Calculated volume per atom and density of crystals that contain scandium

The 11 crystals that contain scandium below are listed with their volume per atom and density, computed by PBE in VASP. Mean atomic mass: computed from the formula, independent of the calculations.

\begin{tabular}{lrrrr}
\hline
crystal & structure & mean atomic mass (u) & volume per atom (Å³) & density (g/cm³) \\
\hline
ScAl2 & cubic Laves & 33 & 18.21 & 3.0 \\
ScH2 & P6/mmm & 16 & 12.11 & 2.1 \\
Sc2H & Pmna & 30 & 17.27 & 2.9 \\
LaSc2F & P6/mmm & 62 & 30.01 & 3.4 \\
Rb3Sc2N3 & P4mm & 49 & 25.47 & 3.2 \\
Sc5Al & P-6m2 & 42 & 23.52 & 3.0 \\
Sc2ICl & P4/mmm & 63 & 23.19 & 4.5 \\
ScAlN2 & P-3m1 & 25 & 10.25 & 4.0 \\
ScIn4 & P-1 & 101 & 24.69 & 6.8 \\
Sc3Si2 & R-3c & 38 & 23.76 & 2.7 \\
ScGaS & P4/mmm & 49 & 23.83 & 3.4 \\
\hline
\end{tabular}

A larger volume per atom mostly goes with a higher mean atomic mass in these crystals. An exception is Rb3Sc2N3: its volume per atom is larger than that of Sc2ICl (25.47 Å³ against 23.19 Å³), yet its mean atomic mass is lower (49 u against 63 u).